# Calculated gap between filled and empty levels and substitution energy for gallium-doped crystals that contain oxygen

We calculate the gap between filled and empty levels and substitution energy of 8 gallium-doped crystals that contain oxygen with PBE in Quantum ESPRESSO and collect the values in the table below.

| crystal | crystal structure | defect | gap between filled and empty levels (eV) | substitution energy (eV) |
|---|---|---|---|---|
| ScAlO3 | R32 | Ga-doped, cell of 40 atoms | 4.22 | 2.82 |
| Al2O3 | C2/m | Ga-doped, cell of 30 atoms | 4.16 | 3.07 |
| ScIn3O6 | R3 | Ga-doped, cell of 30 atoms | 2.07 | -0.45 |
| PbTiO3 | P4mm | Ga-doped, cell of 30 atoms | 0.56 | 0.82 |
| Si2SnO6 | C2 | Ga-doped, cell of 36 atoms | 0.00 | 1.09 |
| HfGeO4 | Cmmm | Ga-doped, cell of 24 atoms | 0.00 | 0.95 |
| Mg3ZnO4 | C2/m | Ga-doped, cell of 32 atoms | 0.00 | 1.48 |
| Si2N2O | Cmc2_1 | Ga-doped, cell of 30 atoms | 0.00 | 4.10 |

The substitution energy and the gap between filled and empty levels show no clear relation in this table.